### A table of maximum atomic spin moment and substitution energy for indium-doped crystals

This table gives calculated values of maximum atomic spin moment and substitution energy for 6 indium-doped crystals. The calculations were done with PBE in VASP.

| crystal | crystal structure | defect | max. spin moment of an atom (μB) | substitution energy (eV) |
|---|---|---|---|---|
| MgGeN2 | P3m1 | In-doped, cell of 36 atoms | 0.25 | 1.143 |
| ZrMnO3 | R3c | In-doped, cell of 40 atoms | 4.36 | 1.766 |
| TiSiO4 | P2 | In-doped, cell of 36 atoms | 0.13 | 7.369 |
| Si3N4 | I-43d | In-doped, cell of 28 atoms | 0.08 | 4.721 |
| Mg2GeSnO6 | R3 | In-doped, cell of 40 atoms | 0.14 | 2.123 |
| ZrTiO4 | I-4m2 | In-doped, cell of 30 atoms | 0.16 | 6.510 |

The highest substitution energy in this table is that of In-doped TiSiO4, 7.369 eV, while the lowest is that of In-doped MgGeN2, 1.143 eV. The substitution energy and the maximum atomic spin moment tend to move in opposite directions in this table, although not without exception. Compare In-doped ZrMnO3 with In-doped MgGeN2. Although In-doped ZrMnO3 has the higher substitution energy of the two (1.766 eV and 1.143 eV), its maximum atomic spin moment of 4.36 μB is larger than the 0.25 μB of In-doped MgGeN2.